**Outward shift of the neighbours and maximum shift of a host atom for a set of point defects in crystals that contain tellurium**

Listed below are the outward shift of the neighbours and maximum shift of a host atom of 16 point defects in crystals that contain tellurium. All values were obtained from calculations with PBE+D3 in CP2K.

```
crystal      crystal structure                                                                              defect  mean outward shift of neighbours (Å)  max. shift of a host atom (Å)
Al4TeSe2S                 P3m1                                                         S vacancy, cell of 31 atoms                                 −0.13                           0.13
Sn2TeSeS2                 P3m1                                                        Te vacancy, cell of 23 atoms                                 −0.07                           0.35
Sb2Te2S                     P1                                   Te-on-Sb antisite (site 3 of 6), cell of 30 atoms                                  0.05                           0.19
Te2Se7                      P1                                          Se vacancy (site 5 of 7), cell of 35 atoms                                 −0.06                           0.24
Cd2TeSe                  P-4m2                                                        Te vacancy, cell of 31 atoms                                 −0.25                           0.87
InSb3Te6                   R3m                                          Te vacancy (site 5 of 6), cell of 29 atoms                                  0.01                           0.23
Sb2TeSe2                   R3m                Te vacancy, +3% biaxial strain in the (0001) plane, cell of 34 atoms                                 −0.10                           0.15
Hg2TeSe                    R3m                                                        Te vacancy, cell of 27 atoms                                 −0.50                           0.87
BiSb3Te6                   R3m                                          Sb vacancy (site 1 of 3), cell of 29 atoms                                 −0.03                           0.18
TeO2                  P4_32_12                                                        Te vacancy, cell of 23 atoms                                  0.48                           0.78
Sb2Te3                    R-3m  Te vacancy (3-fold site), +2% biaxial strain in the (0001) plane, cell of 34 atoms                                 −0.07                           0.09
InSb3Te3Se3                 P1                                   Se-on-Sb antisite (site 3 of 3), cell of 30 atoms                                  0.09                           0.31
In2TeC                     R3m  In vacancy (3-fold site), −1% biaxial strain in the (0001) plane, cell of 27 atoms                                  0.49                           0.49
Sn2TeS3                   P3m1                                           S vacancy (site 1 of 3), cell of 23 atoms                                  0.04                           0.67
Bi3SbTe6                     –                                   Te vacancy (site 5 of 6), sheet, cell of 19 atoms                                 −0.08                           0.19
BiSbTe3                      –                                                 Bi vacancy, sheet, cell of 19 atoms                                  0.23                           2.43
```

The largest outward shift of the neighbours in the table is found for the In vacancy in In2TeC (0.49 Å), the smallest for the Te vacancy in Hg2TeSe (−0.50 Å). In this set of crystals, the outward shift of the neighbours shows no clear dependence on the maximum shift of a host atom.